# Gap between filled and empty levels and maximum atomic spin moment for point defects in crystals that contain selenium

For 8 point defects in crystals that contain selenium, the gap between filled and empty levels and maximum atomic spin moment were calculated in VASP 6.6.1 at the SCAN level and are listed in the table. The geometries used here were relaxed with r2SCAN in a separate step.

| crystal | crystal structure | defect | gap between filled and empty levels (eV) | max. spin moment of an atom (μB) |
|---|---|---|---|---|
| Pb5Se2S3 | R-3m | Pb vacancy (site 2 of 3), cell of 29 atoms | 0.000 | 0.0 |
| Mg4TeSe3 | P-43m | Mg vacancy, cell of 31 atoms | 0.000 | 0.3 |
| MoSe2 | – | 25% V, sheet | 0.060 | 0.8 |
| Tl3AsSe3 | R3m | I-doped, cell of 28 atoms | 0.203 | 0.2 |
| MgScSe2I | I-4m2 | Zr-doped, cell of 25 atoms | 0.309 | 0.6 |
| Ba3SrH6Se12N2 | P-6 | P-doped, cell of 24 atoms | 0.358 | 0.4 |
| Sb3AsSe3 | R3m | S-doped, cell of 28 atoms | 0.607 | 0.2 |
| Mg2SeS | R3m | H interstitial, cell of 33 atoms | 1.422 | 0.3 |

We see no clear link between the maximum atomic spin moment and the gap between filled and empty levels among these crystals.